### Crystals that contain oxygen and their calculated density and mean nearest-neighbour distance

Calculations with MACE at the MACE-MPA-0 level yielded the density and mean nearest-neighbour distance reported below for 12 crystals that contain oxygen. The mean atomic mass given in the table follows from the composition alone and does not depend on the calculations.

\begin{tabular}{lrrr}
\hline
crystal & density (g/cm³) & mean nearest-neighbour distance (Å) & mean atomic mass (u) \\
\hline
Na3VH6O7 (R3) & 2.333 & 1.4597 & 14.00 \\
TiWO5 (Pm) & 5.926 & 1.8982 & 44.53 \\
Li2Sn2O5 (Ccc2) & 3.891 & 1.9564 & 36.81 \\
Nb2O5 (Pmm2) & 4.801 & 1.9581 & 37.97 \\
CoPdO2 (R-3m) & 7.453 & 1.9646 & 49.34 \\
Ba2Ti3PbO9 (P3m1) & 6.407 & 2.0426 & 51.30 \\
AlIrBi2O6 (P4/mmm) & 10.294 & 2.0727 & 73.32 \\
In2O3 (P-42\_1c) & 5.724 & 2.1040 & 55.53 \\
YCr2BiO6 (R3) & 6.398 & 2.1075 & 49.79 \\
La2TiCoO6 (Fm-3m) & 6.466 & 2.1170 & 48.06 \\
CoBiSO2 (P4mm) & 6.895 & 2.1252 & 66.39 \\
Y2TeO2 (I4/mmm) & 5.815 & 2.4858 & 67.48 \\
\hline
\end{tabular}

The mean nearest-neighbour distance ranges from 1.4597 Å for Na3VH6O7 to 2.4858 Å for Y2TeO2. A larger mean nearest-neighbour distance is mostly found in crystals whose mean atomic mass is also higher. Not all pairs follow the trend. For Ba2Ti3PbO9, the mean atomic mass is higher than for La2TiCoO6 (51.30 u against 48.06 u), while the mean nearest-neighbour distance of Ba2Ti3PbO9 (2.0426 Å) is smaller than that of La2TiCoO6 (2.1170 Å).